Calculated values of the gap between filled and empty levels, change in volume per atom and maximum atomic spin moment are given below for 10 titanium-doped crystals. They were obtained with r2SCAN+rVV10, using the unnamed code.

```
crystal,crystal structure,defect,gap between filled and empty levels (eV),change in volume (%),max. spin moment of an atom (μB)
Ca2VO3,C2/m,"Ti-doped, cell of 48 atoms",0.626,0.18,2.298
MgMnCr4Se8,F-43m,"Ti-doped, cell of 28 atoms",0.106,0.80,4.361
Zn2AlCuS4,I-42m,"Ti-doped, cell of 40 atoms",0.777,0.64,0.820
CdGeP2,I-42d,"Ti-doped, cell of 32 atoms",0.660,-0.43,1.239
MnNiF6,R-3,"Ti-doped, cell of 32 atoms",1.839,1.87,2.648
Mg2AlAgTe4,I-42m,"Ti-doped, cell of 40 atoms",0.707,0.49,0.968
GeBiSb3Se7,P3m1,"Ti-doped, cell of 48 atoms",0.000,-0.53,0.879
CaAl2O4,P2_1/m,"Ti-doped, cell of 56 atoms",0.969,1.26,0.683
LaAlO3,R-3c,"Ti-doped, cell of 40 atoms",0.762,1.96,0.650
InCd2AgS4,I-42m,"Ti-doped, cell of 40 atoms",0.035,-0.74,0.733
```

The largest change in volume per atom in the table is found for Ti-doped LaAlO3 (1.96 %), and the smallest change in volume per atom for Ti-doped InCd2AgS4 (-0.74 %). In general, a larger change in volume per atom is accompanied by a larger gap between filled and empty levels, although the relation is not strict. Comparison of Ti-doped MgMnCr4Se8 with Ti-doped CdGeP2 shows a departure from this pattern. The change in volume per atom of Ti-doped MgMnCr4Se8 is larger (0.80 % compared with -0.43 %), whereas its gap between filled and empty levels is smaller (0.106 eV compared with 0.660 eV).